# Results for films that contain aluminium: calculated band gap, electron affinity and ionisation energy

Calculations with optB88-vdW in SIESTA provided the band gap, electron affinity and ionisation energy of 6 films that contain aluminium, which are presented in the following table. Structural relaxation was carried out beforehand with a different method, r2SCAN.

```
crystal        crystal structure   film  band gap (eV)  electron affinity (eV)  ionisation energy (eV)
Al4CO4(110)               Cmc2_1  9.6 Å            0.2                   4.153                   4.320
GaAlP2(11-20)               P3m1  9.6 Å            1.7                   3.956                   5.664
AlIn2As3(100)              I-4m2  8.4 Å            1.1                   3.930                   5.075
AlGa2Sb3(100)               Imm2  8.7 Å            0.8                   3.881                   4.673
AlGa4As5(100)               Imm2  4.0 Å            1.8                   3.552                   5.343
Sc3AlN4(010)                C2/m  4.6 Å            0.4                   3.110                   3.521
```

Crystals with a higher ionisation energy tend to have a larger band gap as well, although the trend is not without exceptions. One departure from the trend concerns Al4CO4(110) and Sc3AlN4(010). With 4.320 eV against 3.521 eV, Al4CO4(110) has the higher ionisation energy, but its band gap (0.2 eV) is smaller than that of Sc3AlN4(010) (0.4 eV). The mean ionisation energy is 5.227 eV for the 3 entries that contain gallium and 4.305 eV for all other entries.